Here we consider 11 films that contain selenium and report their electron affinity, band gap and ionisation energy, which were calculated at the PBEsol level with Quantum ESPRESSO.

| crystal | crystal structure | film | electron affinity (eV) | band gap (eV) | ionisation energy (eV) |
|---|---|---|---|---|---|
| AgAuSe2(010) | – | 8 Å, Ag at the surface | 4.4 | 0.180 | 4.537 |
| Pb2TeSe(110) | Pmc2_1 | 15.9 Å | 4.3 | 0.259 | 4.511 |
| Ge2SnTe2Se(010) | Cm | 6.3 Å | 4.3 | 0.261 | 4.605 |
| GeSn2Te2Se(11-20) | P3m1 | 8.5 Å | 4.1 | 0.535 | 4.615 |
| Ge4TeSeS2(010) | Cm | 9.9 Å | 4.2 | 0.628 | 4.780 |
| Hg5Se2S3(11-20) | R3m | 8.5 Å | 4.7 | 0.738 | 5.460 |
| ZnHgSe2(10-10) | P6_3mc | 3.6 Å | 4.5 | 0.911 | 5.383 |
| Pb5Te2Se2S(11-20) | R3m | 4.4 Å | 3.4 | 1.374 | 4.790 |
| CaPbTeSe(11-20) | – | 9 Å, Se at the surface | 3.1 | 1.451 | 4.595 |
| ZnCd3Se4(010) | Cm | 6.3 Å | 4.0 | 1.821 | 5.839 |
| Zn2TeSe(11-20) | R3m | 4.1 Å | 3.2 | 2.403 | 5.571 |

On the whole, the ionisation energy is higher where the band gap is larger, although the trend is not strict. Not every pair follows this pattern. Although CaPbTeSe(11-20) has a larger band gap than Ge4TeSeS2(010), 1.451 eV versus 0.628 eV, its ionisation energy of 4.595 eV is lower than that of Ge4TeSeS2(010), which is 4.780 eV.